# Computed formation energy and band gap for crystals of space group Pmn2_1 that contain sulfur

The table below lists the formation energy and band gap of 14 crystals of space group Pmn2_1 that contain sulfur, all calculated with PBE in VASP 6.6.1.

\begin{tabular}{lrr}
\hline
crystal & formation energy (eV/atom) & band gap (eV) \\
\hline
RuCS & 0.3225 & 0.000 \\
CuSeS & -0.0814 & 0.000 \\
FeTeS & -0.2671 & 0.297 \\
Ta2Nb2TeC2S & -0.2676 & 0.000 \\
Cu2HgSnS4 & -0.2877 & 0.000 \\
MnCu2GeS4 & -0.4064 & 0.274 \\
CuInS2 & -0.4311 & 0.000 \\
CdHgSb2S4Cl2 & -0.4617 & 1.423 \\
GaCuS2 & -0.5083 & 0.000 \\
CdPbS2 & -0.5140 & 1.466 \\
Cd2SeS & -0.6238 & 0.658 \\
MgAg2SiS4 & -0.6543 & 1.602 \\
AlCuS2 & -0.7244 & 0.342 \\
Mg3AlBS6 & -1.0910 & 2.515 \\
\hline
\end{tabular}

Of all the entries, RuCS reaches the highest formation energy (0.3225 eV/atom), while Mg3AlBS6 has the lowest formation energy (-1.0910 eV/atom). Broadly, where the band gap is larger, the formation energy is lower. One departure concerns FeTeS and GaCuS2. With 0.297 eV, FeTeS has a larger band gap than GaCuS2 with 0.000 eV, but its formation energy is higher: -0.2671 eV/atom compared with -0.5083 eV/atom.

Compared with measurements, band gaps from PBE are usually on the small side.